## Mean nearest-neighbour distance and elastic constant C13 of crystals that contain tantalum, calculated values

The table below gives the mean nearest-neighbour distance and elastic constant C13 of 8 crystals that contain tantalum, all calculated with PET-OMat-S in UPET.

| crystal | structure | mean nearest-neighbour distance (Å) | C13 (GPa) |
|---|---|---|---|
| Ta2PtW | P4/mmm | 2.809 | 207.0 |
| HfTaAlN3 | P3m1 | 2.133 | 201.5 |
| Ta6PdPt | P4/mmm | 2.828 | 172.4 |
| TaVN | P4/nmm | 2.128 | 161.6 |
| TaVC2 | I4_1/amd | 2.148 | 138.7 |
| TiTa8AlC6 | P-6m2 | 2.292 | 134.4 |
| TaSN | P4/nmm | 2.290 | 127.9 |
| TaAlGa2 | I-4m2 | 2.707 | 59.4 |

I see no clear link between the mean nearest-neighbour distance and the elastic constant C13 here. The mean nearest-neighbour distance ranges from 2.128 Å for TaVN to 2.828 Å for Ta6PdPt. HfTaAlN3 and TaVC2 show that a similar mean nearest-neighbour distance need not mean a similar elastic constant C13: 2.133 Å and 2.148 Å, but 201.5 GPa and 138.7 GPa.